Lattice parameter a, elastic constant C44 and maximum zone-centre phonon frequency without LO shift of crystals with the Heusler structure that contain lead

This record gives calculated lattice parameter a, elastic constant C44 and maximum zone-centre phonon frequency without LO shift for 10 crystals with the Heusler structure that contain lead. The calculations were run in UPET with PET-OMat-S.

| crystal | a (Å) | C44 (GPa) | max. phonon at Γ, no LO shift (cm⁻¹) |
|---|---|---|---|
| VCo2Pb | 6.14 | 57.7 | 184 |
| VNi2Pb | 6.15 | 25.8 | 169 |
| Ni2RuPb | 6.15 | 68.8 | 169 |
| ZnNi2Pb | 6.19 | 20.6 | 163 |
| VPd2Pb | 6.55 | 44.8 | 144 |
| CdCu2Pb | 6.68 | 6.8 | 110 |
| CoAg2Pb | 6.73 | 16.8 | 119 |
| Li2CdPb | 6.86 | 27.0 | 267 |
| LiSnPb2 | 7.62 | 8.3 | 156 |
| Ac2ZnPb | 8.12 | 17.1 | 85 |

A higher maximum zone-centre phonon frequency without LO shift mostly went together with a higher elastic constant C44. The trend did not hold for Li2CdPb compared with Ni2RuPb. Although Li2CdPb had the higher maximum zone-centre phonon frequency without LO shift (267 cm⁻¹ versus 169 cm⁻¹), its elastic constant C44 (27.0 GPa) was lower than that of Ni2RuPb (68.8 GPa). Li2CdPb came out with the highest maximum zone-centre phonon frequency without LO shift, 267 cm⁻¹. At the other end, Ac2ZnPb gave 85 cm⁻¹.